Using MACE-MPA-0 in MACE, we calculated the formation energy, volume per atom, bulk modulus and shear modulus of 14 crystals that contain nitrogen, and the results are listed below.

```
crystal       structure  formation energy (eV/atom)  volume per atom (Å³)  bulk modulus (GPa)  shear modulus (GPa)
Sc2AlN3              Cm                       −1.60                  12.4                 142                   64
Y2Sc2GaN5           R3m                       −1.42                  12.4                 178                   98
Zr3CN2           P6_322                       −1.42                  12.5                 219                  139
LuSc2InN4          P2/m                       −1.40                  12.2                 184                  137
ZrHf2WN4           P3m1                       −1.35                  11.4                 247                  128
Ti3Cr2N5           C2/m                       −1.25                   9.0                 236                  119
ZrTa5N6            C2/m                       −1.08                  11.3                 286                   80
Y3In2N5            R-3m                       −0.93                  14.1                 146                   80
Al3P2N             Imm2                       −0.79                  16.7                 115                   54
Al3GaP2N2            Pm                       −0.66                  15.2                 104                   49
NbCr3N4          P4/mmm                       −0.53                   9.5                 170                   53
LiZnN      half-Heusler                       −0.31                   9.8                 121                   81
TiIn3N4           Pm-3m                       −0.07                  12.4                 173                   81
Co2BrN             P3m1                        0.10                  13.6                  57                   28
```

Of all entries, Zr3CN2 has the highest shear modulus at 139 GPa, and Co2BrN has the lowest shear modulus at 28 GPa. In most cases, the crystals with a higher shear modulus also show a higher bulk modulus. Exceptions exist. Take LuSc2InN4: its shear modulus, 137 GPa, is higher than that of ZrTa5N6, 80 GPa. Yet its bulk modulus, 184 GPa, is lower than that of ZrTa5N6, 286 GPa. ZrTa5N6 and LiZnN have nearly the same shear modulus (80 GPa and 81 GPa), but their bulk modulus differs clearly: 286 GPa against 121 GPa.